# Calculated distance to the site's neighbours and change in volume per atom of point defects in crystals that contain nickel

In the table below are the distance to the site's neighbours and change in volume per atom of 8 point defects in crystals that contain nickel. These values were not taken from elsewhere but calculated by us with PBE in the unnamed code.

\begin{tabular}{lrrrr}
\hline
crystal & crystal structure & defect & mean distance to neighbours (Å) & change in volume (\%) \\
\hline
NiIr11 & P-6m2 & 9.09\% Cu & 2.701 & -1.153 \\
Fe2Ni2CuAu & Pm & 25\% Zn & 2.618 & -1.868 \\
LuNi2B2C & I4/mmm & 10\% Cu & 2.160 & 0.678 \\
Ti3Ni4 & R-3 & Cu-doped, cell of 28 atoms & 2.686 & 0.496 \\
TiNiO3 & R-3 & Al-doped, cell of 40 atoms & 1.959 & -0.602 \\
Zn2NiCu & Pmmm & Fe-doped, −2.4\% biaxial strain in the (010) plane, cell of 32 atoms & 2.600 & 0.548 \\
TiNiSi2 & Pmmm & In-doped, cell of 32 atoms & 2.807 & 2.797 \\
Fe2CoNi2 & Cm & 25\% Mn & 2.551 & 1.104 \\
\hline
\end{tabular}

The change in volume per atom and the distance to the site's neighbours do not appear to be connected in any clear way for these crystals. Among these crystals, In-doped TiNiSi2 has the largest distance to the site's neighbours, at 2.807 Å, while Al-doped TiNiO3 has the smallest, at 1.959 Å.